### Table of band gaps for crystals that contain nitrogen

For 8 crystals that contain nitrogen I calculated the band gaps with LDA, using CP2K 2026.2, and collected the results below. The geometries used here were relaxed with rev-vdW-DF2 first. The mean atomic mass column isn't a calculated result. It follows directly from the formula.

| crystal | structure | band gap (eV) | mean atomic mass (u) |
|---|---|---|---|
| AlB2N3 | P6_3/mmc | 2.2 | 15.10 |
| AlInBN3 | Cmcm | 1.2 | 32.44 |
| SiH5CBrN2Cl2 | Pmm2 | 1.1 | 18.66 |
| Y2GaBN4 | Pmm2 | 0.4 | 39.30 |
| Ga3B3PN5 | P-6m2 | 0.2 | 28.55 |
| InBN2 | P3m1 | 0.0 | 38.41 |
| AlGaSbN | R3m | 0.0 | 58.12 |
| GaBSb2N4 | Pmm2 | 0.0 | 47.51 |

Mean band gap: 0.2 eV for the 4 crystals that contain gallium, 1.1 eV for all others. Crystals with a larger band gap mostly have a lower mean atomic mass, though not in every case. This does not hold for AlInBN3 and SiH5CBrN2Cl2, though: the band gap of AlInBN3 is larger (1.2 eV compared with 1.1 eV), yet its mean atomic mass is higher than that of SiH5CBrN2Cl2 (32.44 u compared with 18.66 u). As usual with LDA, the calculated band gaps tend to come out smaller than measured values.